### Calculated minimum direct gaps of crystals of two elements

Runs with LDA in FLEUR give the minimum direct gaps of 14 crystals of two elements shown below. The crystal structures come from an earlier relaxation with r2SCAN+D3(BJ). The mean atomic mass is not a calculated result. It follows from the formula.

| crystal | minimum direct gap (eV) | mean atomic mass (u) |
|---|---|---|
| SbI3 (R-3) | 1.979 | 126 |
| BeSe (NiAs type) | 2.372 | 44 |
| ZrS3 (P2_1/m) | 1.077 | 47 |
| SnO2 (P6_3mc) | 1.710 | 50 |
| PtS2 (P6_3mc) | 0.941 | 86 |
| CuI (P4/nmm) | 1.381 | 95 |
| AlSe (R3m) | 1.834 | 53 |
| SeI2 (rutile) | 0.815 | 111 |
| WO2 (R3m) | 1.517 | 72 |
| PtS2 (CdI2 type) | 0.721 | 86 |
| ZnTe (R-3m) | 0.712 | 96 |
| WSe2 (P6_3/mmc) | 1.478 | 114 |
| HgBr (I4/mmm) | 2.439 | 140 |
| MoSe2 (R3m) | 1.467 | 85 |

- The minimum direct gap is largest for HgBr, at 2.439 eV, and smallest for ZnTe, at 0.712 eV.
- The table shows no consistent connection between minimum direct gap and mean atomic mass.
- The mean minimum direct gap is 0.913 eV for the 3 crystals that contain sulfur and 1.609 eV for all others.